# Computed Young's modulus and bulk modulus for crystals that contain copper

For 10 crystals that contain copper, we calculate the Young's modulus and bulk modulus with PET-MAD-S 1.6+D3(BJ), running the calculations in UPET, and collect the results in the table below.

```json
[
  {"crystal": "CuAg3Br4 (P-43m)", "Young's modulus (GPa)": 7.8, "bulk modulus (GPa)": 38},
  {"crystal": "CuC2N3 (Cmcm)", "Young's modulus (GPa)": 16.7, "bulk modulus (GPa)": 16},
  {"crystal": "CuAgF4 (P2_1/c)", "Young's modulus (GPa)": 38.8, "bulk modulus (GPa)": 33},
  {"crystal": "Cu2WSe2S2 (Cmm2)", "Young's modulus (GPa)": 39.7, "bulk modulus (GPa)": 27},
  {"crystal": "Ga2CuAgTe3Se (Pc)", "Young's modulus (GPa)": 48.7, "bulk modulus (GPa)": 51},
  {"crystal": "Ga2CuAgSe4 (I-4)", "Young's modulus (GPa)": 56.6, "bulk modulus (GPa)": 62},
  {"crystal": "Al2CuAgSe4 (I-4)", "Young's modulus (GPa)": 58.4, "bulk modulus (GPa)": 64},
  {"crystal": "Ga2Cu2SeS3 (C2)", "Young's modulus (GPa)": 84.1, "bulk modulus (GPa)": 78},
  {"crystal": "ZnBeGaCuS4 (I-4)", "Young's modulus (GPa)": 105.1, "bulk modulus (GPa)": 86},
  {"crystal": "GaCuW2O8 (P2)", "Young's modulus (GPa)": 139.1, "bulk modulus (GPa)": 163}
]
```

Crystals with a higher bulk modulus mostly have a higher Young's modulus as well. The trend does not hold for CuAg3Br4 and Cu2WSe2S2. The bulk modulus of CuAg3Br4 (38 GPa) exceeds that of Cu2WSe2S2 (27 GPa), while the Young's modulus of CuAg3Br4 (7.8 GPa) is lower than the 39.7 GPa of Cu2WSe2S2.

These calculations do not show whether all of these crystals can actually be made, and some of them exist only on paper.